All heat capacity at 300 K, c-axis thermal expansion coefficient at 300 K and Debye temperature values for the 10 crystals that contain lithium below were calculated in UPET at the PET-OMAD-S level.

| crystal | structure | isobaric heat capacity at 300 K (J/(K·mol of atoms)) | c-axis thermal expansion coefficient at 300 K (×10⁻⁶/K) | elastic Debye temperature (K) |
|---|---|---|---|---|
| LiO | P6_3/mmc | 19.1 | 16 | 785.79 |
| LiNbO2 | P6_3/mmc | 19.2 | 22 | 666.75 |
| Li3As | P6_3/mmc | 21.9 | 26 | 450.43 |
| LiIr | WC type | 22.1 | 26 | 315.37 |
| SrLiP | P6_3/mmc | 22.7 | -9 | 389.85 |
| LiMg | WC type | 23.4 | 35 | 375.61 |
| NaLiSe | P4/nmm | 23.6 | 38 | 317.33 |
| CsLiSe | P4/nmm | 24.2 | 20 | 193.70 |
| KLiTe | P4/nmm | 24.6 | 61 | 205.68 |
| KLiTe | P6_3/mmc | 24.7 | 66 | 212.31 |

The Debye temperature is highest for LiO, at 785.79 K, and lowest for CsLiSe, at 193.70 K. The heat capacity at 300 K and the Debye temperature tend to move in opposite directions: where the heat capacity at 300 K is higher, the Debye temperature is mostly lower.

This is not without exceptions. LiMg, whose heat capacity at 300 K of 23.4 J/(K·mol of atoms) is higher than that of LiIr (22.1 J/(K·mol of atoms)), has a Debye temperature of 375.61 K, which is higher than the 315.37 K of LiIr. The comparison of KLiTe (P6_3/mmc) with CsLiSe yields an exception too, because the heat capacity at 300 K of KLiTe (P6_3/mmc) is higher (24.7 J/(K·mol of atoms) against 24.2 J/(K·mol of atoms)) and yet its Debye temperature is higher, 212.31 K as opposed to 193.70 K for CsLiSe.